## Band gap and net spin moment per atom of sheets that contain nickel: calculated values

For 6 sheets that contain nickel, the band gap and net spin moment per atom were calculated with GPAW 26.7.0 at the PBE+D3(BJ) level. The results are given in the table.

| crystal | form | band gap (eV) | net moment per atom (μB) |
|---|---|---|---|
| NiBr2 | parallel, Br over Ni | 0.726 | 0.667 |
| CrNiO4 | 2 layers | 0.000 | 0.333 |
| NiPSeS2 | single layer | 0.000 | 0.385 |
| Ni2CuI6 | 2 layers | 0.000 | 0.389 |
| NiI2 | 2 layers | 0.173 | 0.667 |
| CaNiPI | 2 layers | 0.000 | 0.103 |

Crystals with a larger net spin moment per atom tend to have a larger band gap as well.